Table of quasiparticle mass enhancement, maximum lasting d-shell moment and Sommerfeld coefficient for crystals of space group R-3m that contain molybdenum

This entry covers 9 crystals of space group R-3m that contain molybdenum. Their quasiparticle mass enhancement, maximum lasting d-shell moment and Sommerfeld coefficient were calculated with PBEsol+DMFT, using w2dynamics. The geometries used here come from an earlier relaxation with r2SCAN. DMFT describes the paramagnet at 600 K. The mean atomic mass needs no calculation. The formula fixes it.

| crystal | mean atomic mass (u) | mass enhancement | max. lasting moment of a d shell (μB) | Sommerfeld coefficient γ (mJ/(K²·mol of atoms)) |
|---|---|---|---|---|
| Zr2Mo2C3N | 53 | 1.14 | 0.18 | 0.94 |
| V3Mo2 | 69 | 1.21 | 0.17 | 2.30 |
| Ti3Mo2 | 67 | 1.16 | 0.17 | 3.63 |
| MoGeO2 | 50 | 1.13 | 0.13 | 0.82 |
| Zr3Mo2 | 93 | 1.05 | 0.09 | 2.63 |
| MoB2 | 39 | 1.08 | 0.08 | 0.79 |
| Ta2W4Mo | 170 | 1.01 | 0.08 | 0.95 |
| Ta3Mo2 | 147 | 1.03 | 0.04 | 1.84 |
| MoB3 | 32 | 1.04 | 0.00 | 0.29 |

- Where the quasiparticle mass enhancement is larger, the maximum lasting d-shell moment is mostly larger too.
- MoB3 has a larger quasiparticle mass enhancement than Ta2W4Mo, at 1.04 against 1.01. Yet its maximum lasting d-shell moment is smaller, at 0.00 μB against 0.08 μB.
- V3Mo2 has the largest quasiparticle mass enhancement in the table, at 1.21. Ta2W4Mo has the smallest, at 1.01.